## Computed work function and density of states near the Fermi level for a set of films that contain ruthenium

Listed below are 13 films that contain ruthenium and their work function and density of states near the Fermi level, each computed in SIESTA 5.4.2 with PBEsol. These calculations start from structures relaxed with a different method, r2SCAN.

| crystal | crystal structure | film | work function (eV) | DOS within 0.2 eV of the Fermi level (states/eV per atom) |
|---|---|---|---|---|
| Ni2PtRu3(100) | Pmma | 5.6 Å | 4.74 | 1.63 |
| Rh2Ru5(100) | C2/m | 4.4 Å | 4.61 | 1.56 |
| PtRu(11-20) | WC type | 8.2 Å | 4.87 | 1.45 |
| RhRu(001) | C2/m | 8.2 Å | 4.99 | 1.42 |
| Ru2Mo(110) | C2/m | 5.2 Å | 4.36 | 1.24 |
| NiRuMo(001) | C2/m | 12.0 Å | 4.57 | 1.12 |
| PtRu5(010) | Pmmn | 19.3 Å | 5.09 | 1.09 |
| Al5Co4Ru(101) | P4/mmm | 11.2 Å | 3.86 | 0.68 |
| BaRu2As2(101) | I4/mmm | 11.8 Å | 3.90 | 0.65 |
| TiAlCoRu(110) | F-43m | 8.3 Å | 4.34 | 0.56 |
| RuO3(11-20) | P6_322 | 11.8 Å | 6.37 | 0.47 |
| BaRu2O6(11-20) | P-31m | 7.9 Å | 4.80 | 0.47 |
| NiRuSi4(101) | P4/mmm | 6.4 Å | 5.01 | 0.40 |

The densities of states near the Fermi level range from 0.40 states/eV per atom for NiRuSi4(101) to 1.63 states/eV per atom for Ni2PtRu3(100). Within this set, the density of states near the Fermi level cannot be inferred from the work function in any clear way.